Using GPAW 26.7.0, the band gaps were calculated at the HSE06@PBE level for 6 crystals of four elements, and the values are summarised in the following table. The structures were not relaxed in this step but had already been optimised with PBEsol. The mean atomic mass is not a calculated quantity but follows directly from the chemical formula.

\begin{tabular}{lrrr}
\hline
crystal & structure & mean atomic mass (u) & band gap (eV) \\
\hline
Y2HSe2I & Pmm2 & 77.28 & 1.12 \\
Si3GePb2C6 & P31m & 53.61 & 2.07 \\
ZnHgSnS4 & I-4 & 73.27 & 2.25 \\
ZnHgSiS4 & I-4 & 60.33 & 2.70 \\
Si4GePbN8 & Pm & 36.02 & 2.84 \\
YAl2GaO6 & R32 & 30.86 & 4.39 \\
\hline
\end{tabular}

In general, the band gap tends to be smaller where the mean atomic mass is higher. This tendency is not without exceptions. ZnHgSnS4 has a higher mean atomic mass than Si3GePb2C6 (73.27 u against 53.61 u), yet its band gap is larger (2.25 eV against 2.07 eV). Of the crystals considered, YAl2GaO6 has the largest band gap, at 4.39 eV, whereas Y2HSe2I, at 1.12 eV, has the smallest.